This table gives minimum direct gap and effective hole mass for 7 crystals of four elements. Calculations done in CP2K at the LDA level. Mean atomic mass here is a formula value, not an output of the runs.

```
crystal     structure  mean atomic mass (u)  minimum direct gap (eV)  hole mass (mₑ)
Bi4BrNO4         C2/m                    99                    0.358             0.8
Ga3InSe3S        P3m1                    74                    0.481             0.2
Zn2Sn2SeS3       P3m1                    68                    1.141             0.4
InTlB2O6          R-3                    44                    2.273             1.4
ZnAlInO4          R3m                    39                    1.857             2.2
ScAlGaN3         I4mm                    31                    0.651             0.3
TiCdH2O4           Pm                    28                    2.450             1.0
```

Mean atomic mass and minimum direct gap tend to move in opposite directions here. There are exceptions. InTlB2O6 and ScAlGaN3 go against this. Mean atomic mass: 44 u for InTlB2O6, 31 u for ScAlGaN3. Minimum direct gap: 2.273 eV for InTlB2O6, 0.651 eV for ScAlGaN3. So InTlB2O6 has the higher mean atomic mass but the larger minimum direct gap.